# Crystals that contain sulfur: minimum optical phonon frequency, Poisson's ratio and mean nearest-neighbour distance

Here you will find 18 crystals that contain sulfur with their minimum optical phonon frequency, Poisson's ratio and mean nearest-neighbour distance, each value calculated using PBE+D3(BJ) as implemented in VASP 6.6.1.

```json
[
  {"crystal": "Ti2Se3S (P3m1)", "min. optical phonon at Γ (cm⁻¹)": 23, "Poisson's ratio": 0.325, "mean nearest-neighbour distance (Å)": 2.4962},
  {"crystal": "In4Te2SeS (Cm)", "min. optical phonon at Γ (cm⁻¹)": 35, "Poisson's ratio": 0.274, "mean nearest-neighbour distance (Å)": 2.6700},
  {"crystal": "InS (C2/m)", "min. optical phonon at Γ (cm⁻¹)": 54, "Poisson's ratio": 0.267, "mean nearest-neighbour distance (Å)": 2.5525},
  {"crystal": "Pt2SnS6 (P-31m)", "min. optical phonon at Γ (cm⁻¹)": 82, "Poisson's ratio": 0.261, "mean nearest-neighbour distance (Å)": 2.4146},
  {"crystal": "GeS2 (P4_2/nmc)", "min. optical phonon at Γ (cm⁻¹)": 47, "Poisson's ratio": 0.259, "mean nearest-neighbour distance (Å)": 2.2479},
  {"crystal": "TiSnS4 (P3m1)", "min. optical phonon at Γ (cm⁻¹)": 27, "Poisson's ratio": 0.257, "mean nearest-neighbour distance (Å)": 2.4966},
  {"crystal": "GaIn3S4 (Pm)", "min. optical phonon at Γ (cm⁻¹)": 50, "Poisson's ratio": 0.255, "mean nearest-neighbour distance (Å)": 2.4552},
  {"crystal": "ZrPtS4 (P3m1)", "min. optical phonon at Γ (cm⁻¹)": 27, "Poisson's ratio": 0.255, "mean nearest-neighbour distance (Å)": 2.4716},
  {"crystal": "GeSn3Se4S4 (P3m1)", "min. optical phonon at Γ (cm⁻¹)": 66, "Poisson's ratio": 0.252, "mean nearest-neighbour distance (Å)": 2.5672},
  {"crystal": "Ga4Te2SeS (Pm)", "min. optical phonon at Γ (cm⁻¹)": 50, "Poisson's ratio": 0.251, "mean nearest-neighbour distance (Å)": 2.4736},
  {"crystal": "Re2SeS3 (P3m1)", "min. optical phonon at Γ (cm⁻¹)": 29, "Poisson's ratio": 0.249, "mean nearest-neighbour distance (Å)": 2.4147},
  {"crystal": "Hf3SeS5 (P3m1)", "min. optical phonon at Γ (cm⁻¹)": 21, "Poisson's ratio": 0.212, "mean nearest-neighbour distance (Å)": 2.5502},
  {"crystal": "Zr2Se3S (P3m1)", "min. optical phonon at Γ (cm⁻¹)": 30, "Poisson's ratio": 0.211, "mean nearest-neighbour distance (Å)": 2.6422},
  {"crystal": "Hf3SeS5 (R3)", "min. optical phonon at Γ (cm⁻¹)": 56, "Poisson's ratio": 0.210, "mean nearest-neighbour distance (Å)": 2.5479},
  {"crystal": "HfSeS (P2_1/m)", "min. optical phonon at Γ (cm⁻¹)": 59, "Poisson's ratio": 0.207, "mean nearest-neighbour distance (Å)": 2.5727},
  {"crystal": "MoS2 (P6_3/mmc)", "min. optical phonon at Γ (cm⁻¹)": 37, "Poisson's ratio": 0.207, "mean nearest-neighbour distance (Å)": 2.3986},
  {"crystal": "W2Mo2SeS7 (P3m1)", "min. optical phonon at Γ (cm⁻¹)": 20, "Poisson's ratio": 0.202, "mean nearest-neighbour distance (Å)": 2.4141},
  {"crystal": "WSeS (R3m)", "min. optical phonon at Γ (cm⁻¹)": 201, "Poisson's ratio": 0.198, "mean nearest-neighbour distance (Å)": 2.4522}
]
```

The minimum optical phonon frequency spans a range from 20 cm⁻¹ for W2Mo2SeS7 up to 201 cm⁻¹ for WSeS, which mark the lowest and highest values in the set. In this table the minimum optical phonon frequency and the Poisson's ratio show no clear relation to each other.

A word of caution: whether all of these crystals can be made is not something these calculations show. Some of them have never left the paper.